For 9 crystals that contain carbon we calculated elastic constant C11, minimum optical phonon frequency and transverse speed of sound with PET-OMat-S, using UPET, and collected the results in the table.

```
crystal,C11 (GPa),min. optical phonon at Γ (cm⁻¹),transverse speed of sound (km/s)
Sc2Pd3Ru3C2 (P-4m2),321.1,64.01,2.415
NbSnPbC (P3m1),101.0,50.12,1.788
HfAlC2 (P4/mmm),398.7,189.39,3.811
SiGePbC (R3m),140.7,70.53,2.382
HfNb2CrC4 (R3m),450.8,101.42,4.189
Nb5CN4 (R-3m),407.3,78.92,3.613
MoSi3C4 (P3m1),382.6,101.30,5.142
NbMo2CN2 (P-6m2),604.2,161.34,5.000
Zr3HfC3N (R3m),439.2,94.54,4.449
```

The minimum optical phonon frequency and the elastic constant C11 tend to rise together: a higher minimum optical phonon frequency usually comes with a higher elastic constant C11. Compare HfAlC2 with HfNb2CrC4. With 189.39 cm⁻¹, HfAlC2 has a higher minimum optical phonon frequency than HfNb2CrC4 (101.42 cm⁻¹), and still its elastic constant C11 of 398.7 GPa is lower than that of HfNb2CrC4, which is 450.8 GPa. Another case that does not fit is MoSi3C4 compared with Nb5CN4. With 101.30 cm⁻¹, MoSi3C4 has a higher minimum optical phonon frequency than Nb5CN4 with 78.92 cm⁻¹, and still the elastic constant C11 of MoSi3C4 (382.6 GPa) is lower than that of Nb5CN4 (407.3 GPa). The elastic constant C11 ranges from 101.0 GPa for NbSnPbC up to 604.2 GPa for NbMo2CN2. A mean elastic constant C11 of 483.6 GPa holds for the 3 crystals that contain nitrogen, compared with 299.1 GPa for the others.